### Calculated volume per atom and density of crystals of space group P6_3/mmc

The table lists the volume per atom and density of 16 crystals of space group P6_3/mmc, as calculated with PET-OMAD-S+D3(BJ) in UPET. Unlike the other values, the mean atomic mass follows from the chemical formula.

```
crystal     mean atomic mass (u)  volume per atom (Å³)  density (g/cm³)
Ba3SrTa2O9                 67.03                  16.0            6.968
WO2                        71.95                  11.4           10.489
CuScO2                     35.12                  12.3            4.753
CsLuS2                     93.00                  25.6            6.043
YAuO2                      79.47                  15.8            8.359
MoSe2                      84.63                  18.7            7.530
Ge                         72.63                  22.2            5.445
WSe2                      113.93                  18.8           10.047
InCuO2                     52.59                  13.4            6.526
ScN                        29.48                  12.8            3.811
GeC                        42.32                  17.2            4.091
Sr3ReH7                    41.47                  14.3            4.827
C                          12.01                   5.6            3.567
WS2                        82.65                  16.5            8.305
AlInO3                     37.96                  10.8            5.851
AlCuO2                     30.63                   9.7            5.238
```

Of all entries, the volume per atom is largest for CsLuS2 (25.6 Å³) and smallest for C (5.6 Å³). Where the mean atomic mass is higher, the volume per atom is, as a rule, larger too. Against this trend, the volume per atom of WO2 (11.4 Å³) is smaller than that of Sr3ReH7 (14.3 Å³), even though the mean atomic mass of WO2 (71.95 u) is higher than that of Sr3ReH7 (41.47 u).